Crystals of space group R-3m that contain oxygen: effective electron mass, effective hole mass, formation energy and band gap

For 15 crystals of space group R-3m that contain oxygen, the effective electron mass, effective hole mass, formation energy and band gap below were calculated with PBEsol in the unnamed plane-wave code.

\begin{tabular}{lrrrr}
\hline
crystal & electron mass (mₑ) & hole mass (mₑ) & formation energy (eV/atom) & band gap (eV) \\
\hline
Zr4GeO10 & 3.297 & 1.273 & -2.981 & 2.3 \\
Zr2Hf2TiO10 & 2.965 & 0.864 & -3.353 & 2.0 \\
Zr4TiO10 & 2.649 & 0.854 & -3.345 & 2.1 \\
Zr2Hf2GeO10 & 2.546 & 1.301 & -2.989 & 2.3 \\
Zr2Hf2SnO10 & 2.107 & 0.857 & -3.087 & 2.8 \\
HfTi3O8 & 0.911 & 0.643 & -3.019 & 1.4 \\
Mg6SnO7 & 0.758 & 1.421 & -2.442 & 0.5 \\
Mg6ZnO7 & 0.415 & 1.601 & -2.568 & 3.5 \\
CuBiO2 & 0.386 & 1.266 & -0.837 & 0.4 \\
YAuO2 & 0.374 & 0.515 & -2.267 & 2.5 \\
Ca3Zn2O5 & 0.352 & 0.870 & -2.334 & 2.9 \\
NaBiO2 & 0.336 & 2.623 & -1.319 & 0.9 \\
Cs2Ge2O3 & 0.264 & 0.241 & -1.443 & 1.0 \\
Mg2GaIn3O8 & 0.254 & 1.326 & -1.980 & 2.0 \\
HfSn3O8 & 0.222 & 1.703 & -2.004 & 1.1 \\
\hline
\end{tabular}

The formation energy ranges from −3.353 eV/atom for Zr2Hf2TiO10 to −0.837 eV/atom for CuBiO2. As a tendency, the formation energy is lower where the effective electron mass is larger. Compare CuBiO2 and HfSn3O8: CuBiO2 has the larger effective electron mass (0.386 mₑ, 0.222 mₑ), but the higher formation energy (−0.837 eV/atom, −2.004 eV/atom). The mean formation energy is −3.151 eV/atom among the 5 crystals that contain zirconium and −2.021 eV/atom among the rest.

PBEsol usually gives band gaps smaller than the measured values. These results say nothing about whether each crystal can be made. Some exist only on paper.